We start from 13 films with (110) faces. For each of them the table gives the electron affinity, band gap and ionisation energy, calculated at the rSCAN level with VASP. Each crystal structure was first relaxed with PBEsol, and the calculations started from these geometries.

| crystal | crystal structure | film | electron affinity (eV) | band gap (eV) | ionisation energy (eV) |
|---|---|---|---|---|---|
| AlN(110) | – | 11 Å, Al at the surface | 2.82 | 3.1 | 5.881 |
| KHS(110) | Pmc2_1 | 4.1 Å | 1.01 | 3.5 | 4.520 |
| AgCl(110) | rock salt | 9.6 Å | 4.33 | 1.4 | 5.691 |
| C(110) | diamond | 22.7 Å, H-capped | 0.71 | 2.3 | 3.034 |
| SiC(110) | zinc blende | 9.2 Å, H-capped | 2.93 | 2.4 | 5.354 |
| GaAlN2(110) | P4/mmm | 8.3 Å | 3.12 | 1.4 | 4.529 |
| ZrO2(110) | I4_1/amd | 7.1 Å | 2.41 | 3.8 | 6.202 |
| TiPtGe(110) | half-Heusler | 12.5 Å | 4.26 | 0.2 | 4.466 |
| BN(110) | zinc blende | 7.6 Å | 3.86 | 3.0 | 6.897 |
| Pb5Te2Se3(110) | C2/m | 8.3 Å | 3.72 | 1.2 | 4.883 |
| AlAgSe2(110) | I-42d | 10.4 Å | 4.02 | 2.1 | 6.083 |
| ScInN2(110) | P4/mmm | 9.1 Å | 3.53 | 0.4 | 3.962 |
| CsI(110) | CsCl type | 19.1 Å | 1.07 | 4.1 | 5.212 |

Of the crystals in the table, CsI(110) has the largest band gap, 4.1 eV, and TiPtGe(110) has the smallest, 0.2 eV. In most cases, the crystal with the larger electron affinity has the smaller band gap. A counterexample is found in AlN(110) and C(110): 2.82 eV against 0.71 eV in electron affinity, so AlN(110) has the larger electron affinity, but 3.1 eV against 2.3 eV in band gap, so its band gap is larger.